Crystals of space group Cmcm, with densities of states near the Fermi level

We calculated the densities of states near the Fermi level of 13 crystals of space group Cmcm with LDA (VWN), using FLEUR. The table collects the results. The crystal structures were relaxed beforehand with r2SCAN, a different method from the one used here. The column with the mean atomic mass needs no calculation. The formula fixes it.

```
crystal,DOS within 0.2 eV of the Fermi level (states/eV per atom),mean atomic mass (u)
GaMo,0.81,83
AlRe3,0.71,146
HfAl,0.58,103
GaRe3,0.56,157
Re3B,0.56,142
LuSi,0.47,102
MoB,0.46,53
HfPt,0.45,187
AuSn,0.45,158
ZrPb2,0.39,169
HfGe2,0.28,108
ZrGe2,0.27,79
Re3C,0.27,143
```

The mean atomic mass and the density of states near the Fermi level vary here without any clear connection. The mean atomic mass of Re3B is 142 u, that of Re3C 143 u, close to each other. Yet the density of states near the Fermi level is 0.56 states/eV per atom for Re3B and 0.27 states/eV per atom for Re3C.